**Calculated electron affinity, ionisation energy and band gap of films with (001) faces that contain oxygen**

For 12 films with (001) faces that contain oxygen, the electron affinity, ionisation energy and band gap given below were obtained from LDA calculations carried out in GPAW. The crystal structures used here had previously been relaxed with PBEsol.

| crystal | crystal structure | film | electron affinity (eV) | ionisation energy (eV) | band gap (eV) |
|---|---|---|---|---|---|
| Zr3Se2O4(001) | – | 8 Å, Se at the surface | 5.332 | 6.050 | 0.72 |
| GeSnO4(001) | P2_1/c | 5.1 Å | 6.616 | 7.541 | 0.93 |
| CaMgO4(001) | P2_1/c | 5.2 Å | 1.889 | 4.989 | 3.10 |
| TiO2(001) | rutile | 7.4 Å | 4.595 | 6.003 | 1.41 |
| GeO2(001) | rutile | 8.7 Å | 6.748 | 7.306 | 0.56 |
| Zr3S2O4(001) | – | 8 Å, S at the surface | 5.480 | 6.850 | 1.37 |
| HfO2(001) | rutile | 9.6 Å | 2.572 | 6.435 | 3.86 |
| ZrO2(001) | – | 8 Å, Zr at the surface | 2.522 | 5.485 | 2.96 |
| TeO2(001) | P4_12_12 | 9.3 Å | 3.179 | 5.591 | 2.41 |
| TaAlO4(001) | C2/m | 12.3 Å | 3.640 | 7.244 | 3.60 |
| LiAlO2(001) | P4_12_12 | 7.8 Å | 2.863 | 6.612 | 3.75 |
| LiGaO2(001) | P4_12_12 | 8.0 Å | 4.048 | 6.645 | 2.60 |

A higher ionisation energy is, for most entries, accompanied by a larger electron affinity. One exception concerns TaAlO4(001) and Zr3Se2O4(001). The ionisation energy is higher for TaAlO4(001) (7.244 eV) than for Zr3Se2O4(001) (6.050 eV), whereas the electron affinity is smaller for TaAlO4(001) (3.640 eV) than for Zr3Se2O4(001) (5.332 eV). No crystal in the table exceeds the ionisation energy of GeSnO4(001) (7.541 eV), and none falls below that of CaMgO4(001) (4.989 eV). A similar ionisation energy does not imply a similar electron affinity: GeO2(001) and TaAlO4(001) agree closely in ionisation energy (7.306 eV and 7.244 eV), yet their electron affinities are 6.748 eV and 3.640 eV.